**Computed effective hole mass and mean nearest-neighbour distance for sheets that contain sulfur**

We ran r2SCAN+rVV10 in the unnamed plane-wave code on 7 sheets that contain sulfur. What came out is the effective hole mass and mean nearest-neighbour distance you see in the table.

| crystal | form | hole mass (mₑ) | mean nearest-neighbour distance (Å) |
|---|---|---|---|
| Th2SeS5 | 2 layers | 0.8 | 2.509 |
| ScGe2SbS5 | single layer | 0.5 | 2.626 |
| WS2 | 4 layers | 0.7 | 2.407 |
| PtSn2Se3S3 | single layer | 0.4 | 2.517 |
| SnS2 | single layer | 0.5 | 2.570 |
| Pt2Sn3S10 | single layer | 0.6 | 2.465 |
| W4S3O5 | single layer | 1.1 | 2.113 |

Which crystal has the largest mean nearest-neighbour distance? That's ScGe2SbS5, at 2.626 Å. The smallest belongs to W4S3O5, at 2.113 Å. Now compare the effective hole mass with the mean nearest-neighbour distance. A larger effective hole mass mostly comes with a smaller mean nearest-neighbour distance. The trend isn't perfect. Compare ScGe2SbS5 with PtSn2Se3S3. Effective hole mass: 0.5 mₑ and 0.4 mₑ. Mean nearest-neighbour distance: 2.626 Å and 2.517 Å. So ScGe2SbS5 has the larger effective hole mass, but its mean nearest-neighbour distance is larger.